Computed formation energy and density of crystals that contain vanadium

For 7 crystals that contain vanadium, formation energy and density were calculated with SOGGA in VASP and are given in the table.

```
crystal   structure  formation energy (eV/atom)  density (g/cm³)
V2Ir3Ru3       R-3m                       −0.32            15.27
V4Pd5Pt3         C2                       −0.43            13.23
Nb5VNi2       P-4m2                       −0.06             8.63
ZrV2CN2        Imm2                       −1.10             6.59
TiVAs        P4/nmm                       −0.48             6.34
V3B2         P4/mbm                       −0.81             6.04
TiVN         P4/nmm                       −1.35             5.82
```

On the whole, a higher density went with a higher formation energy in this table. V2Ir3Ru3 and Nb5VNi2 did not fit the tendency. V2Ir3Ru3 had the higher density, 15.27 g/cm³ against 8.63 g/cm³, and still the lower formation energy, −0.32 eV/atom against −0.06 eV/atom. In formation energy, the table spanned −1.35 eV/atom (TiVN) to −0.06 eV/atom (Nb5VNi2).